### Summary of net spin moments per atom for crystals of four elements

For 10 crystals of four elements we calculated the net spin moments per atom with PBE, running GPAW, and the results are summarised below. Before the calculations, the structures were relaxed using PBEsol. The mean atomic mass is not a calculated result but follows from the formula.

| crystal | structure | net moment per atom (μB) | mean atomic mass (u) |
|---|---|---|---|
| Mn6ZnGeC2 | P4/mmm | 0.825 | 49.2 |
| MnCoPdPt | Pmmm | 1.389 | 103.8 |
| GaInCo6N2 | P4/mmm | 0.451 | 56.6 |
| Sr2RuSnO6 | I4/m | 0.200 | 49.1 |
| LaFeSb2O6 | R3 | 0.500 | 53.4 |
| CoCuAu4Sn2 | I4mm | 0.168 | 143.5 |
| VGaGeC | P3m1 | 0.189 | 51.3 |
| La2MnAlSe6 | P4/mmm | 0.376 | 83.4 |
| Co3IrSi3Ge | Pm | 0.055 | 65.7 |
| Mn3GaFe3As | P-4m2 | 1.488 | 59.6 |

- Mn3GaFe3As has the largest net spin moment per atom in the table (1.488 μB), and Co3IrSi3Ge the smallest net spin moment per atom (0.055 μB).
- Knowing the mean atomic mass of a crystal here says little about its net spin moment per atom.
- Of the crystals listed, 4 contain manganese. Their mean net spin moment per atom is 1.020 μB, compared with 0.261 μB for the rest.
- Mn6ZnGeC2 and Sr2RuSnO6 are close in mean atomic mass, 49.2 u against 49.1 u, but not in net spin moment per atom, 0.825 μB against 0.200 μB.